Here I collect 18 films that contain oxygen and give their electron affinity, mean nearest-neighbour distance and band gap, each calculated with LDA using the unnamed plane-wave code.

| crystal | crystal structure | film | electron affinity (eV) | mean nearest-neighbour distance (Å) | band gap (eV) |
|---|---|---|---|---|---|
| CdO(10-10) | wurtzite | 9.3 Å | 5.6 | 2.097 | 0.3 |
| Ag2O(111) | Pn-3m | 10.7 Å | 4.8 | 2.010 | 0.4 |
| MgCd3O4(10-10) | – | 12 Å, Mg at the surface | 4.9 | 2.040 | 0.6 |
| GaCuO2(10-10) | P6_3/mmc | 12.7 Å | 4.5 | 1.846 | 0.9 |
| Ga2O3(001) | C2/m | 16.8 Å | 5.8 | 1.833 | 1.3 |
| InGaZnO4(11-20) | R3m | 6.6 Å | 4.9 | 1.912 | 1.7 |
| CeO2(100) | I4_1/amd | 8.5 Å | 3.8 | 2.127 | 1.7 |
| Mg2ZnCdO4(11-20) | P3m1 | 6.6 Å | 4.2 | 1.918 | 1.8 |
| BaBiClO2(100) | Cmcm | 11.6 Å | 4.4 | 2.402 | 1.8 |
| ScInO3(0001) | R-3 | 4.7 Å | 3.5 | 1.992 | 2.2 |
| NaNbO3(11-20) | R3c | 8.1 Å | 4.6 | 1.928 | 2.9 |
| La2YScO6(010) | Cm | 7.5 Å | 1.5 | 2.101 | 3.1 |
| GeO2(0001) | P3_121 | 11.2 Å | 5.5 | 1.735 | 3.1 |
| HfO2(100) | P4_2/nmc | 8.8 Å | 2.1 | 2.034 | 3.3 |
| LaYO3(001) | C2/m | 22.9 Å | 1.7 | 2.252 | 3.6 |
| CaMoO4(001) | I4_1/a | 5.5 Å | 3.9 | 1.846 | 3.7 |
| LuTaO4(010) | Pc | 10.1 Å | 3.9 | 1.956 | 3.7 |
| MgSiO3(11-20) | R-3 | 9.4 Å | 3.3 | 1.767 | 3.7 |

- A larger electron affinity usually goes with a smaller band gap here.
- The tendency does not hold for GeO2(0001) and CeO2(100). The electron affinity of GeO2(0001) is 5.5 eV and that of CeO2(100) is 3.8 eV, but the band gap of GeO2(0001), 3.1 eV, is larger than the 1.7 eV of CeO2(100).
- The tendency is likewise broken by CaMoO4(001) and La2YScO6(010): the electron affinity is larger for CaMoO4(001) (3.9 eV) than for La2YScO6(010) (1.5 eV), but the band gap is larger for CaMoO4(001) (3.7 eV) than for La2YScO6(010) (3.1 eV).